## Crystals that contain zinc, band gap and electronic permittivity

I ran r2SCAN calculations in the unnamed code on 6 crystals that contain zinc to get their band gap and electronic permittivity. The table gives the results. I used structures relaxed with PBEsol as input for these calculations. I did not calculate the mean atomic mass. It comes from the chemical formula alone.

```
crystal  structure  band gap (eV)  electronic relative permittivity  mean atomic mass (u)
MgZnTe2      P-4m2          2.157                               6.3                 86.22
Zn2SeS       P-4m2          2.234                               5.9                 60.45
Zn2SeS        P3m1          2.118                               5.9                 60.45
MgZnSe2      P-4m2          2.464                               5.2                 61.91
MgZnO2        R-3m          3.358                               3.7                 30.42
MgZnO2       P-4m2          2.510                               3.4                 30.42
```

In this set the band gap is smallest for Zn2SeS (P3m1) (2.118 eV) and largest for MgZnO2 (R-3m) (3.358 eV). As a rule, a higher electronic permittivity goes with a smaller band gap in this table. Compare MgZnTe2 with Zn2SeS (P3m1): the first has the higher electronic permittivity (6.3 against 5.9) and still the larger band gap (2.157 eV against 2.118 eV). Mean band gap: 2.272 eV over the 3 crystals that contain selenium, 2.675 eV over the rest.